### Films that contain selenium: ionisation energy and minimum direct gap

The table below gives the ionisation energy and minimum direct gap of 8 films that contain selenium. I calculated all values with HSE06@PBE in GPAW. All structures had first been relaxed using PBEsol.

\begin{tabular}{lrrrr}
\hline
crystal & crystal structure & film & ionisation energy (eV) & minimum direct gap (eV) \\
\hline
MgCdSe2(11-20) & P3m1 & 4.3 Å & 6.70 & 3.381 \\
Ga2SeS2(010) & Cc & 9.8 Å & 6.67 & 2.519 \\
ZnCdSe2(11-20) & P3m1 & 4.1 Å & 6.62 & 3.302 \\
Ga2Se3(0001) & P6\_122 & 16.0 Å & 6.35 & 1.881 \\
Zn3Te2Se(100) & Imm2 & 4.2 Å & 6.06 & 3.314 \\
YHSe(11-20) & P-6m2 & 7.6 Å & 5.43 & 2.551 \\
Mg2PbSe3(001) & – & 9 Å, Mg at the surface & 5.29 & 1.460 \\
Ge4Te2SeS(010) & Cm & 10.0 Å & 4.91 & 1.131 \\
\hline
\end{tabular}

A higher ionisation energy usually goes together with a larger minimum direct gap in this table. The tendency does not hold for Ga2SeS2(010) and Zn3Te2Se(100). The ionisation energy is 6.67 eV for Ga2SeS2(010) and 6.06 eV for Zn3Te2Se(100), so it is higher for Ga2SeS2(010), whereas the minimum direct gap of Ga2SeS2(010) (2.519 eV) is smaller than that of Zn3Te2Se(100) (3.314 eV).